The density of states near the Fermi level, mean nearest-neighbour distance and surface energy of films that contain ruthenium

For 9 films that contain ruthenium, the density of states near the Fermi level, mean nearest-neighbour distance and surface energy given below were calculated with PBEsol using Quantum ESPRESSO.

| crystal | crystal structure | film | DOS within 0.2 eV of the Fermi level (states/eV per atom) | mean nearest-neighbour distance (Å) | surface energy (J/m²) |
|---|---|---|---|---|---|
| BaSrRuO4(100) | I4mm | 7.8 Å | 0.6 | 2.14 | 1.03 |
| TiAlRu2(110) | P4/mmm | 8.5 Å | 0.7 | 2.56 | 2.66 |
| TaNbRu2(100) | P2/m | 4.5 Å | 0.8 | 2.56 | 2.37 |
| NiPd2RuGe2(001) | P-4m2 | 19.2 Å | 0.9 | 2.45 | 1.41 |
| Mn2RuGe(100) | Ama2 | 6.1 Å | 1.0 | 2.49 | 2.32 |
| IrRu(11-20) | R-3m | 9.4 Å | 1.2 | 2.60 | 3.42 |
| RuO2(110) | I4_1/amd | 4.0 Å | 1.3 | 1.89 | 1.79 |
| RuRe(10-10) | R-3m | 3.9 Å | 1.3 | 2.50 | 3.43 |
| AgRu(11-20) | R-3m | 5.4 Å | 1.4 | 2.58 | 1.90 |

The mean nearest-neighbour distance and the surface energy tend to rise together in this table. Take AgRu(11-20) and RuRe(10-10). The mean nearest-neighbour distance of AgRu(11-20) is larger, 2.58 Å against 2.50 Å, but its surface energy, 1.90 J/m², is lower than that of RuRe(10-10), 3.43 J/m².